Below you'll find volume per atom, band gap and formation energy for 15 crystals that contain lead. These are calculated values (PBE, run in VASP).

```
crystal,structure,volume per atom (Å³),band gap (eV),formation energy (eV/atom)
Si6Ge4SnPbC4,Pm,17.25,0.0,0.407
ZrAl2PbO6,R32,10.77,2.2,-2.542
SrCaSnPbO6,Cm,14.22,0.9,-1.960
SrHfTiPbO6,F-43m,13.27,2.5,-2.848
Nb4ZnPbC2,P-6m2,15.70,0.0,-0.356
ZrRuPb2O6,Pmm2,13.90,0.0,-1.699
LaSn2Pb,P4/mmm,28.91,0.0,-0.528
SrZrHfPbO6,Pm,14.60,3.3,-2.936
Sr4Hf4Pb4BiAs,P1,29.64,0.0,-0.324
HgPbTe2,P-4m2,42.91,0.0,-0.157
MgPbF4,Pmn2_1,13.72,4.5,-2.807
HgPb2TeSe2,Immm,29.87,0.0,-0.322
Pb5Te3Se2,R3m,43.68,0.6,-0.318
GePb3Se4,P4/mmm,28.44,0.2,-0.441
BaTiSnPbO6,Aem2,15.24,2.8,-2.240
```

There is a general tendency for the band gap to be smaller where the formation energy is higher, with some exceptions. Pb5Te3Se2 and ZrRuPb2O6 go against it. The formation energy of Pb5Te3Se2 is higher than that of ZrRuPb2O6 (−0.318 eV/atom and −1.699 eV/atom), but the band gap of Pb5Te3Se2 is larger: 0.6 eV compared with 0.0 eV. Averaged over the 6 crystals that contain oxygen, the band gap is 1.9 eV, compared with 0.6 eV for the others. As a rule, PBE gives slightly larger volumes than measured, and so slightly lower densities. Calculations of this kind can't show whether all of these crystals can be made. A few of them exist only on paper so far.